Computed work function and density of states near the Fermi level for a set of films with (001) faces

Listed here are 17 films with (001) faces together with their work function and density of states near the Fermi level, as calculated in GPAW at the LDA level. All structures used here had previously been relaxed with r2SCAN.

| crystal | crystal structure | film | work function (eV) | DOS within 0.2 eV of the Fermi level (states/eV per atom) |
|---|---|---|---|---|
| TiRuO4(001) | P2_1/c | 7.3 Å | 5.869 | 0.6 |
| PdSe2(001) | Pa-3 | 9.3 Å | 5.207 | 0.5 |
| PtGe(001) | Pnma | 9.1 Å | 4.897 | 0.4 |
| YC2(001) | I4/mmm | 6.1 Å | 4.664 | 0.3 |
| AlMoB(001) | Cmcm | 6.2 Å | 4.649 | 0.7 |
| CoWP(001) | Pnma | 6.7 Å | 4.551 | 0.6 |
| HfTa2Si6(001) | C222 | 6.6 Å | 4.367 | 0.9 |
| TiTa2C3(001) | Immm | 14.0 Å | 4.333 | 0.3 |
| LuBi(001) | rock salt | 12.3 Å | 4.280 | 0.1 |
| In(001) | I4/mmm | 11.3 Å | 4.221 | 0.5 |
| Cd(001) | I4/mmm | 13.1 Å | 4.189 | 0.5 |
| MgZn2(001) | C2/c | 7.2 Å | 4.057 | 0.3 |
| TaC(001) | rock salt | 8.9 Å | 3.948 | 0.3 |
| Ti2MoSi6(001) | C222 | 6.5 Å | 3.906 | 0.9 |
| Hf2NbC3(001) | I4/mmm | 6.8 Å | 3.827 | 0.3 |
| Hf2Ta3(001) | C2/m | 14.5 Å | 3.622 | 1.2 |
| Sr(001) | bcc | 11.7 Å | 2.626 | 1.5 |

No clear trend links the work function to the density of states near the Fermi level among these crystals. TiRuO4(001) has the largest work function in the table, at 5.869 eV, while Sr(001) has the smallest, at 2.626 eV.